**Table of density of states near the Fermi level, maximum shift of a host atom and outward shift of the neighbours for point defects in crystals that contain iridium**

Using PBEsol as implemented in VASP 6.6.1, the density of states near the Fermi level, maximum shift of a host atom and outward shift of the neighbours were computed for 13 point defects in crystals that contain iridium. The table summarizes these values.

| crystal | crystal structure | defect | DOS within 0.4 eV of the Fermi level (states/eV per atom) | max. shift of a host atom (Å) | mean outward shift of neighbours (Å) |
|---|---|---|---|---|---|
| IrO2 | P4_2/mnm | O vacancy, cell of 23 atoms | 0.478 | 0.204 | −0.130 |
| IrRe3 | I4/mmm | Re vacancy (site 2 of 2), cell of 31 atoms | 0.796 | 0.058 | −0.031 |
| IrRu | WC type | Ir vacancy, cell of 35 atoms | 0.959 | 0.051 | −0.038 |
| CuIr | WC type | Cu vacancy, cell of 35 atoms | 1.111 | 0.036 | −0.026 |
| TaIr3 | Cu3Au type | Ta vacancy, cell of 31 atoms | 0.638 | 0.018 | −0.018 |
| TiIrO4 | P-42_1m | Ti vacancy, cell of 23 atoms | 0.551 | 0.248 | 0.141 |
| Nb3Ir | Pm-3n | Ir vacancy, cell of 31 atoms | 0.863 | 0.015 | 0.010 |
| Ir5Ru3 | Amm2 | Ru vacancy (site 2 of 3), cell of 31 atoms | 0.988 | 0.032 | −0.015 |
| Al2RhIr | P4/mmm | Ir vacancy, cell of 31 atoms | 0.250 | 0.123 | −0.122 |
| YIr2Si2 | P4/nmm | Y-on-Ir antisite (5-fold site), cell of 30 atoms | 0.418 | 0.422 | 0.338 |
| SrIrP | P2_13 | Ir vacancy, cell of 23 atoms | 0.313 | 0.091 | 0.054 |
| PtIrSi2 | P2_1/m | Si-on-Ir antisite, cell of 32 atoms | 0.182 | 0.222 | −0.006 |
| NiIrSi2 | Pmm2 | Ir vacancy, cell of 31 atoms | 0.268 | 0.108 | −0.060 |

In this set, the Y-on-Ir antisite in YIr2Si2 stands at the top in maximum shift of a host atom, with 0.422 Å, and the Ir vacancy in Nb3Ir at the bottom, with 0.015 Å. Crystals with a higher density of states near the Fermi level tend to have a smaller maximum shift of a host atom, although the relation is not strict.

Not every pair follows this rule. With 0.551 states/eV per atom against 0.268 states/eV per atom, the Ti vacancy in TiIrO4 has a higher density of states near the Fermi level than the Ir vacancy in NiIrSi2, but its maximum shift of a host atom is larger: 0.248 Å compared with 0.108 Å. The 3 crystals that contain silicon have a mean maximum shift of a host atom of 0.251 Å, compared with 0.088 Å for the others.